Bulk modulus, Young's modulus and longitudinal speed of sound for a set of crystals that contain arsenic

The table below lists the bulk modulus, Young's modulus and longitudinal speed of sound of 6 crystals that contain arsenic, as calculated with PET-OMAD-S in UPET.

```
crystal,structure,bulk modulus (GPa),Young's modulus (GPa),longitudinal speed of sound (km/s)
IrAsSe,P2_13,155,246.9,5.131
AlB2SbAsP,Cm,98,143.6,6.278
Ga5InAs5N,P3m1,68,57.9,4.203
Cd2SiSnAs4,Aem2,57,63.8,4.070
AlIn4Sb2As3,R3m,50,60.3,3.880
Al2InBi2As,Cm,45,53.1,3.456
```

For most entries, a higher longitudinal speed of sound is accompanied by a higher bulk modulus. AlB2SbAsP and IrAsSe run against this tendency. Although AlB2SbAsP has the higher longitudinal speed of sound (6.278 km/s, compared with 5.131 km/s for IrAsSe), its bulk modulus of 98 GPa is lower than the 155 GPa of IrAsSe.